The band gaps of 11 crystals of space group R-3c were calculated with LDA, using FLEUR, and are collected in the table. Structural relaxation had been carried out beforehand with r2SCAN. The mean atomic mass is fixed by the formula and is not an output of the calculations. As is usual for LDA, the band gaps here are likely to be smaller than measured ones.

\begin{tabular}{lrr}
\hline
crystal & band gap (eV) & mean atomic mass (u) \\
\hline
Lu2Te3 & 0.97 & 146.55 \\
Lu2Se3 & 1.82 & 117.37 \\
In2Se3 & 0.00 & 93.31 \\
Y2Se3 & 1.86 & 82.95 \\
TaAgO3 & 1.83 & 67.36 \\
Zr3C2 & 0.00 & 59.54 \\
LaGaO3 & 3.58 & 51.33 \\
LiTaO3 & 3.21 & 47.18 \\
YAlO3 & 4.97 & 32.78 \\
LiNbO3 & 2.51 & 29.57 \\
Al2O3 & 6.20 & 20.39 \\
\hline
\end{tabular}

Where the mean atomic mass is higher, the band gap is mostly smaller. Compare Lu2Se3 with Zr3C2: the mean atomic mass is 117.37 u and 59.54 u respectively, so Lu2Se3 has the higher mean atomic mass, yet its band gap is larger (1.82 eV against 0.00 eV). The mean band gap is 3.72 eV over the 6 crystals that contain oxygen and 0.93 eV over the remainder.